# Crystals of space group R-3m: calculated mean nearest-neighbour distance, formation energy and density of states near the Fermi level

For this part of the work we calculated the mean nearest-neighbour distance, formation energy and density of states near the Fermi level of 10 crystals of space group R-3m, using PBEsol as implemented in the unnamed plane-wave code, and the results are collected in the table below. The mean atomic mass in the table is not a result of the calculations but follows directly from the formula.

| crystal | mean nearest-neighbour distance (Å) | formation energy (eV/atom) | mean atomic mass (u) | DOS within 0.2 eV of the Fermi level (states/eV per atom) |
|---|---|---|---|---|
| MnAl2B6 | 1.903 | −0.131 | 19.31 | 0.34 |
| Al2RuB6 | 1.942 | −0.039 | 24.43 | 0.43 |
| V4C3O | 2.032 | −0.887 | 31.98 | 0.50 |
| TaNbC2 | 2.216 | −0.664 | 74.47 | 0.34 |
| Ni6Pt | 2.452 | 0.049 | 78.18 | 1.64 |
| V3Mo2 | 2.586 | −0.118 | 68.95 | 0.86 |
| AlAu | 2.689 | −0.317 | 111.98 | 0.35 |
| InCu | 2.752 | 0.186 | 89.18 | 0.40 |
| ZnCd3Se4 | 2.752 | −0.450 | 89.81 | 0.32 |
| GePb4 | 2.838 | 0.324 | 180.29 | 0.29 |

Of all the entries, GePb4 shows the largest mean nearest-neighbour distance, namely 2.838 Å, and MnAl2B6 the smallest, namely 1.903 Å. The table suggests that a larger mean nearest-neighbour distance goes, more often than not, with a higher mean atomic mass. This tendency does not hold everywhere. InCu has a larger mean nearest-neighbour distance than AlAu (2.752 Å against 2.689 Å), yet its mean atomic mass of 89.18 u is lower than the 111.98 u of AlAu.